What follows is a table of 11 crystals that contain scandium together with their elastic constant C33 and Poisson's ratio. The values are not measured but calculated, using PET-OMAD-S as implemented in UPET 0.3.1.

| crystal | structure | C33 (GPa) | Poisson's ratio |
|---|---|---|---|
| YSc3In3N7 | R3m | 338 | 0.254 |
| Y2Sc2GaN5 | R3m | 369 | 0.285 |
| ScAlN2 | P3m1 | 204 | 0.320 |
| ScCdGe | P6_3mc | 111 | 0.372 |
| Sc2Se3 | R-3c | 108 | 0.303 |
| Sc2AlBN4 | P4/mmm | 370 | 0.191 |
| NaSc2AgTe4 | P4/mmm | 138 | 0.301 |
| Sc4InN5 | I4/m | 362 | 0.222 |
| Sc2AlInN4 | P4/mmm | 304 | 0.226 |
| CsSc2AsC | P4mm | 40 | 0.325 |
| YSc2Al3N6 | P3m1 | 486 | 0.223 |

Comparing the elastic constant C33 with the Poisson's ratio, one finds that a higher elastic constant C33 goes with a lower Poisson's ratio in most of the table. Compare Y2Sc2GaN5 and Sc2AlInN4. Although the elastic constant C33 of Y2Sc2GaN5 is higher (369 GPa against 304 GPa), its Poisson's ratio (0.285) is higher than the 0.226 of Sc2AlInN4. Although the elastic constant C33 of Y2Sc2GaN5 (369 GPa) is close to that of Sc2AlBN4 (370 GPa), the two are clearly apart in Poisson's ratio, with 0.285 against 0.191. The 7 crystals that contain nitrogen have a mean elastic constant C33 of 348 GPa, whereas the others average 99 GPa. Among these crystals the elastic constant C33 is highest for YSc2Al3N6, at 486 GPa, and lowest for CsSc2AsC, at 40 GPa. The calculations leave open whether all of the crystals considered can be made, and a number of them exist only on paper.